**Crystals of space group R-3m: volume per atom and density**

For 7 crystals of space group R-3m, the volume per atom and density given below were calculated with revPBE, using the unnamed plane-wave code. The mean atomic mass given in the table derives from the formula alone.

```
crystal  volume per atom (Å³)  mean atomic mass (u)  density (g/cm³)
LiAlO2                    8.5                  16.5            3.229
LiGaO2                    9.4                  27.2            4.796
CoRu                     12.7                  80.0           10.462
CoRh                     12.9                  80.9           10.385
CoPd                     13.7                  82.7           10.020
Sn2SeS                   27.0                  87.1            5.362
CoIr                     13.1                 125.6           15.897
```

A higher mean atomic mass tends to accompany a larger volume per atom, though not in every case. CoIr and CoPd are one exception. CoIr has the higher mean atomic mass of the two, 125.6 u compared with 82.7 u, while its volume per atom, 13.1 Å³, is smaller than that of CoPd, 13.7 Å³. The volume per atom ranges from 8.5 Å³ for LiAlO2 to 27.0 Å³ for Sn2SeS.